For 7 films with (100) faces we calculated the electron affinity, minimum direct gap and ionisation energy with PBE+U in SIESTA, and the results are gathered in the table below. Structure relaxation was done separately with PBE before the calculations shown here.

| crystal | crystal structure | film | electron affinity (eV) | minimum direct gap (eV) | ionisation energy (eV) |
|---|---|---|---|---|---|
| ZrTiO4(100) | Pmn2_1 | 5.9 Å | 3.150 | 4.1 | 7.27 |
| MgTiO3(100) | C2/m | 6.3 Å | 3.193 | 4.4 | 7.31 |
| SrTiO3(100) | I4/mcm | 5.6 Å | 1.697 | 3.4 | 5.10 |
| NaCuO2(100) | C2/m | 5.7 Å | 5.059 | 1.1 | 5.88 |
| Sr2HfTiO6(100) | I4/m | 5.7 Å | 1.153 | 3.8 | 4.94 |
| HfTiO4(100) | C2/m | 6.1 Å | 3.109 | 2.1 | 5.25 |
| Mg2Ti3O8(100) | C2/m | 4.9 Å | 1.987 | 3.3 | 5.23 |

There is a general tendency for the ionisation energy to be higher in crystals whose electron affinity is larger, with some exceptions. One exception to this is NaCuO2(100), which has a larger electron affinity than ZrTiO4(100) (5.059 eV against 3.150 eV), yet its ionisation energy of 5.88 eV is lower than the 7.27 eV of ZrTiO4(100). ZrTiO4(100) and HfTiO4(100) match closely in electron affinity (3.150 eV versus 3.109 eV) but are well apart in ionisation energy, where ZrTiO4(100) has 7.27 eV and HfTiO4(100) has 5.25 eV. Looking at the electron affinity, the values span from 1.153 eV for Sr2HfTiO6(100) to 5.059 eV for NaCuO2(100).